Films that contain oxygen: net spin moment per atom and surface energy

We calculate the net spin moment per atom and surface energy of 8 films that contain oxygen with PBE in VASP 6.6.1, and the following table reports the results.

```
crystal,crystal structure,film,net moment per atom (μB),surface energy (J/m²)
FeO(101),P4_2/mmc,9.9 Å,1.502,0.3
BaFe2P2O8(100),P-1,12.1 Å,0.615,0.4
TiRuO4(010),Cmmm,10.0 Å,0.249,0.6
NaGdO2(001),I4_1/amd,5.3 Å,1.750,0.7
CaMnO3(100),Pnma,10.7 Å,0.600,0.9
VO2(001),P4_2/mnm,5.7 Å,0.333,1.0
NiAs2O6(11-20),P-31m,9.7 Å,0.222,1.0
HfVO4(010),Pc,14.8 Å,0.167,1.2
```

The table shows a general tendency for the surface energy to drop as the net spin moment per atom grows. One exception concerns NaGdO2(001) and BaFe2P2O8(100): NaGdO2(001) has the larger net spin moment per atom, 1.750 μB compared with 0.615 μB, but its surface energy, 0.7 J/m², is higher than the 0.4 J/m² of BaFe2P2O8(100). HfVO4(010) shows the highest surface energy in the table (1.2 J/m²), while FeO(101) shows the lowest (0.3 J/m²).